Point defects in crystals that contain iodine: distance to the site's neighbours and change in volume per atom

Each row of the table is one of 15 point defects in crystals that contain iodine. The columns hold distance to the site's neighbours and change in volume per atom. These were obtained from calculations with rev-vdW-DF2 in VASP.

<table>
<tr><th>crystal</th><th>crystal structure</th><th>defect</th><th>mean distance to neighbours (Å)</th><th>change in volume (%)</th></tr>
<tr><td>WAsI</td><td>Pm</td><td>25% Nb</td><td>2.842</td><td>2.994</td></tr>
<tr><td>CdGe2I6</td><td>P-3m1</td><td>In-doped, cell of 36 atoms</td><td>3.124</td><td>0.728</td></tr>
<tr><td>SbI3Cl8</td><td>P-1</td><td>16.7% Se</td><td>2.511</td><td>0.655</td></tr>
<tr><td>PbI2</td><td>P6_3mc</td><td>12.5% Bi</td><td>3.205</td><td>0.610</td></tr>
<tr><td>NbSbI</td><td>P-6m2</td><td>25% Te</td><td>2.762</td><td>0.433</td></tr>
<tr><td>GeI2</td><td>CdI2 type</td><td>Mg-doped, cell of 27 atoms</td><td>2.941</td><td>-0.367</td></tr>
<tr><td>La2GeI2</td><td>R-3m</td><td>12.5% Te</td><td>3.133</td><td>-0.474</td></tr>
<tr><td>BiSeI</td><td>Pnma</td><td>Te-doped, cell of 24 atoms</td><td>3.147</td><td>-0.823</td></tr>
<tr><td>SbSI</td><td>Pnma</td><td>Te-doped, cell of 24 atoms</td><td>3.022</td><td>-0.835</td></tr>
<tr><td>BiSI</td><td>Pnma</td><td>Te-doped, cell of 24 atoms</td><td>3.138</td><td>-0.956</td></tr>
<tr><td>MoPI</td><td>P6_3mc</td><td>Se-doped, cell of 24 atoms</td><td>2.556</td><td>-1.123</td></tr>
<tr><td>CdPb2I6</td><td>P3m1</td><td>Ga-doped, cell of 36 atoms</td><td>3.039</td><td>-1.372</td></tr>
<tr><td>BiIO</td><td>P4/nmm</td><td>Ge-doped, cell of 24 atoms</td><td>2.012</td><td>-1.660</td></tr>
<tr><td>Bi2TeI</td><td>R-3m</td><td>25% Pb, −1.6% biaxial strain in the (0001) plane</td><td>3.254</td><td>-2.403</td></tr>
<tr><td>SbI3</td><td>R-3</td><td>12.5% Zn</td><td>2.870</td><td>-2.629</td></tr>
</table>

Knowing the distance to the site's neighbours of a crystal in this table says little about its change in volume per atom. Compare WAsI with 25% Nb with SbI3 with 12.5% Zn. Their distance to the site's neighbours values, 2.842 Å and 2.870 Å, are nearly the same. Their change in volume per atom values, 2.994 % and -2.629 %, are clearly different. Of all crystals in the table, WAsI with 25% Nb has the largest change in volume per atom, with 2.994 %. SbI3 with 12.5% Zn has the smallest, with -2.629 %.